The following table collects calculated mean nearest-neighbour distance, minimum direct gap and effective electron mass for 11 crystals that contain selenium. We obtain them with WC in SIESTA 5.4.2.

```
crystal             mean nearest-neighbour distance (Å)  minimum direct gap (eV)  electron mass (mₑ)
KLaSe2 (R-3m)                                      3.09                     2.51                0.59
Si3Se2O4 (C2)                                      1.78                     2.59                0.57
Sr2CaSe3 (P-3m1)                                   3.03                     2.93                0.36
Cu2Se (Pn-3m)                                      2.25                     1.63                0.32
Mg3Pb3Se2S4 (Cm)                                   2.74                     1.31                0.30
Mg2TeSe (R3m)                                      2.65                     1.74                0.19
Zn8Se3S5 (P3m1)                                    2.34                     1.56                0.14
MgZnSe2 (Pmn2_1)                                   2.49                     1.89                0.14
Zn5TeSeS3 (Imm2)                                   2.38                     1.31                0.13
Cd5SeS4 (Cm)                                       2.54                     0.97                0.10
ZnSe (zinc blende)                                 2.46                     1.33                0.09
```

The effective electron mass ranges from 0.09 mₑ for ZnSe to 0.59 mₑ for KLaSe2. Crystals with a larger minimum direct gap mostly have a larger effective electron mass as well. Zn8Se3S5 runs against this tendency: its minimum direct gap is larger than that of Mg3Pb3Se2S4 (1.56 eV against 1.31 eV), yet its effective electron mass is smaller (0.14 mₑ against 0.30 mₑ). Mg3Pb3Se2S4 and ZnSe have nearly the same minimum direct gap (1.31 eV and 1.33 eV) but clearly different effective electron masses (0.30 mₑ and 0.09 mₑ).